**Formation energy, Young's modulus and bulk modulus of crystals of four elements**

Calculations with PET-OMat-S in UPET 0.3.1 gave the formation energy, Young's modulus and bulk modulus of 8 crystals of four elements. The table below shows the results.

| crystal | structure | formation energy (eV/atom) | Young's modulus (GPa) | bulk modulus (GPa) |
|---|---|---|---|---|
| Nb4V2C3N3 | C2/m | -0.720 | 356.63 | 268.96 |
| Co2CuAgSn4 | P2/m | -0.005 | 87.87 | 85.04 |
| In4SbAsP2 | P-42m | -0.169 | 66.45 | 48.42 |
| Co4Ru2WMo | Amm2 | -0.072 | 337.07 | 254.81 |
| Mg2ZnTeSe2 | Immm | -0.802 | 81.78 | 55.27 |
| Ta3Nb3Co2S12 | P321 | -1.004 | 150.73 | 79.57 |
| VMo4Si2Ge | I4/mcm | -0.346 | 281.86 | 218.72 |
| Co3Sn2SeS | R3m | -0.286 | 140.88 | 97.34 |

The bulk modulus and the Young's modulus tend to rise together. A higher bulk modulus usually goes with a higher Young's modulus. Co2CuAgSn4 goes against this tendency when set beside Ta3Nb3Co2S12. Its bulk modulus is higher (85.04 GPa against 79.57 GPa). Its Young's modulus is lower (87.87 GPa against 150.73 GPa). The Young's modulus of Nb4V2C3N3 is 356.63 GPa. This is the highest value in the table. The Young's modulus of In4SbAsP2 is the lowest, at 66.45 GPa.